Below are 14 cadmium vacancies. Their maximum gap near the Fermi level, defect formation energy and maximum shift of a host atom come from calculations with r2SCAN, run in VASP 6.6.1.

| crystal | crystal structure | defect | max. gap near the Fermi level (eV) | defect formation energy (eV) | max. shift of a host atom (Å) |
|---|---|---|---|---|---|
| CdSe2 | Pa-3 | Cd vacancy, cell of 23 atoms | 1.0 | 1.1 | 0.1 |
| ZnCdO2 | P3m1 | Cd vacancy, cell of 35 atoms | 0.5 | 5.2 | 0.1 |
| ZnCd5O6 | P-3m1 | Cd vacancy (site 1 of 3), cell of 35 atoms | 0.3 | 4.6 | 0.2 |
| Cd2SnO4 | spinel | Cd vacancy, cell of 27 atoms | 0.6 | 5.9 | 0.2 |
| NaCdP | P6_3mc | Cd vacancy, cell of 23 atoms | 0.5 | 2.4 | 0.2 |
| CdCu2SnTe4 | I-42m | Cd vacancy, cell of 31 atoms | 0.2 | 1.7 | 0.2 |
| Cd2SeS | P3m1 | Cd vacancy (next to 1 S and 3 Se), cell of 35 atoms | 1.3 | 3.9 | 0.2 |
| NaCdSb | Pnma | Cd vacancy, cell of 23 atoms | 0.5 | 1.3 | 0.3 |
| Na2SrCdSb2 | Pmc2_1 | Cd vacancy, cell of 23 atoms | 0.7 | 2.0 | 0.3 |
| CdHg2Te2Se | P3m1 | Cd vacancy, cell of 23 atoms | 0.3 | 2.6 | 0.3 |
| Cd5Te4Se | R3m | Cd vacancy (site 3 of 5), cell of 29 atoms | 1.3 | 3.3 | 0.3 |
| HgCdTe2 | P3m1 | Cd vacancy, cell of 35 atoms | 0.3 | 2.5 | 0.3 |
| CdGeAs2 | I-42d | Cd vacancy, cell of 31 atoms | 0.3 | 2.4 | 0.3 |
| In2CdSe4 | P-42m | Cd vacancy, cell of 27 atoms | 0.8 | 3.0 | 0.7 |

Put the defect formation energy column next to the maximum gap near the Fermi level column and no pattern appears. In this set there is no clear link between them. The defect formation energy is highest for the Cd vacancy in Cd2SnO4 (5.9 eV) and lowest for the Cd vacancy in CdSe2 (1.1 eV). Of the crystals in the table, 3 contain oxygen. These have a mean defect formation energy of 5.2 eV. The other crystals have a mean of 2.4 eV.

The defects have no charge. When atoms are added or removed, they are exchanged with the pure elements, and the energies are given on that basis.